For 13 films that contain carbon, we report the ionisation energy, electron affinity and minimum direct gap as obtained from calculations with PBE, run in SIESTA 5.4.2. The geometries come from an earlier relaxation with PBEsol and were kept as they were for the present calculations.

\begin{tabular}{lrrrrr}
\hline
crystal & crystal structure & film & ionisation energy (eV) & electron affinity (eV) & minimum direct gap (eV) \\
\hline
GeSn2C(11-20) & R3m & 5.8 Å & 4.211 & 4.01 & 0.42 \\
ZrSiC2(10-10) & P6\_3mc & 5.7 Å & 2.713 & 2.49 & 0.50 \\
Si5C(100) & I-4m2 & 5.4 Å, H-capped & 4.151 & 3.83 & 0.32 \\
Al4C3(11-20) & R-3m & 8.3 Å & 4.647 & 3.70 & 1.17 \\
Si3C(11-20) & P3m1 & 6.7 Å & 4.585 & 4.43 & 0.46 \\
TaSiC2(11-20) & R3m & 6.4 Å & 4.000 & 3.83 & 0.41 \\
Si2GeC(010) & Cm & 3.5 Å & 4.822 & 3.93 & 0.97 \\
TiSiC2(11-20) & R3m & 9.5 Å & 3.933 & 3.17 & 0.95 \\
Al6SeC3S2(10-10) & P31m & 5.2 Å & 4.324 & 3.53 & 0.81 \\
BaCSNCl(010) & P2\_1/m & 9.2 Å & 5.604 & 1.54 & 4.11 \\
BaP2C(10-10) & R-3m & 6.0 Å & 3.349 & 3.16 & 0.42 \\
Si3Ge2C(100) & I-4m2 & 5.5 Å, H-capped & 4.132 & 3.52 & 0.61 \\
SiCO4(110) & C222\_1 & 4.4 Å & 8.500 & 2.17 & 6.46 \\
\hline
\end{tabular}

Among the crystals listed, the largest minimum direct gap belongs to SiCO4(110) (6.46 eV) and the smallest minimum direct gap to Si5C(100) (0.32 eV). Across the table, crystals with a larger minimum direct gap tend to have a higher ionisation energy as well, although the trend is not strict. An example that runs the other way is ZrSiC2(10-10), whose minimum direct gap of 0.50 eV is larger than the 0.32 eV of Si5C(100), while its ionisation energy, 2.713 eV, is lower than the 4.151 eV found for Si5C(100).